## Mean nearest-neighbour distance, transverse speed of sound and shear modulus of crystals of three elements

This table gives mean nearest-neighbour distance, transverse speed of sound and shear modulus for 16 crystals of three elements. Calculations done in UPET 0.3.1 at the PET-OMAD-S level.

| crystal | mean nearest-neighbour distance (Å) | transverse speed of sound (km/s) | shear modulus (GPa) |
|---|---|---|---|
| CsK5S6 (Amm2) | 2.65 | 2.056 | 10 |
| MgWS4 (P2/c) | 2.32 | 2.022 | 19 |
| GaCuO2 (R-3m) | 1.88 | 2.971 | 56 |
| LiMg2Ag3 (P-3m1) | 2.78 | 1.753 | 19 |
| GaInP2 (P3m1) | 2.41 | 2.771 | 35 |
| KCuO (I4/mmm) | 2.10 | 2.222 | 17 |
| GaIn4As5 (I-4m2) | 2.59 | 2.148 | 26 |
| Tl2SnSe3 (P-1) | 2.73 | 0.868 | 5 |
| AlInAs2 (R3m) | 2.50 | 2.457 | 29 |
| Ti2MoN3 (I4/mmm) | 2.09 | 4.191 | 119 |
| RhSb2Se8 (P-1) | 2.54 | 1.780 | 20 |
| CuAg3Br4 (Pm-3m) | 2.80 | 1.229 | 10 |
| TaMoC2 (P-3m1) | 2.21 | 4.198 | 204 |
| ZnSiAs2 (I-42d) | 2.39 | 3.042 | 44 |
| Zn3GaN4 (P-43m) | 1.94 | 2.558 | 38 |
| MgZn3S4 (P-43m) | 2.34 | 2.779 | 28 |

Mean nearest-neighbour distance and transverse speed of sound tend to move in opposite directions here. There are exceptions. AlInAs2 is an exception with respect to MgWS4. Its mean nearest-neighbour distance is larger (2.50 Å against 2.32 Å), but its transverse speed of sound is higher (2.457 km/s against 2.022 km/s). Mean nearest-neighbour distance runs from 1.88 Å for GaCuO2 up to 2.80 Å for CuAg3Br4. Close in mean nearest-neighbour distance, not in transverse speed of sound. KCuO: 2.10 Å and 2.222 km/s. Ti2MoN3: 2.09 Å and 4.191 km/s.